Crystals that contain iron: mean nearest-neighbour distance, density and maximum atomic spin moment

Calculations with PBE in VASP 6.6.1 gave mean nearest-neighbour distance, density and maximum atomic spin moment for 17 crystals that contain iron. The results are listed below. The mean atomic mass follows directly from the formula. It was not calculated.

```
crystal,structure,mean nearest-neighbour distance (Å),density (g/cm³),max. spin moment of an atom (μB),mean atomic mass (u)
Fe2CoNiPt3Rh,Pm,2.621,14.08,3.066,114.7
FeSb3,Im-3,2.550,7.24,1.000,105.3
FePd,P4/mmm,2.687,9.74,2.963,81.1
Fe4Te3S,I4mm,2.378,5.97,1.808,79.8
NbFe,CsCl type,2.655,8.57,1.249,74.4
Fe6Co2Ni3Pt,Pm,2.498,9.67,2.706,68.7
Cs2TlFeF6,Fm-3m,2.321,5.16,4.139,64.0
LiTl2FeF6,P-3m1,2.187,5.97,4.115,58.6
Fe2NiCu,P4/mmm,2.518,8.34,2.645,58.5
MnFeCoNi9,P4mm,2.488,8.67,3.343,58.2
Fe4Ni3,R-3m,2.505,8.28,2.562,57.1
La3FeO6,P3m1,2.289,6.25,3.858,56.9
MnFe2Ni,P3m1,2.428,8.72,2.016,56.3
Mn3Fe13,P4/mmm,2.440,8.22,2.326,55.7
LaFeO3,Pnma,2.072,6.80,2.905,48.6
MnFeP,P4/nmm,2.252,6.63,2.909,47.3
Ti2FeNiO6,R3,1.929,4.89,3.663,30.6
```

The mean nearest-neighbour distance is largest for FePd (2.687 Å) and smallest for Ti2FeNiO6 (1.929 Å). Crystals with a higher density mostly have a larger mean nearest-neighbour distance as well. MnFe2Ni does not follow this. Its density is higher than that of FeSb3, 8.72 g/cm³ against 7.24 g/cm³. Yet its mean nearest-neighbour distance is smaller: 2.428 Å against 2.550 Å.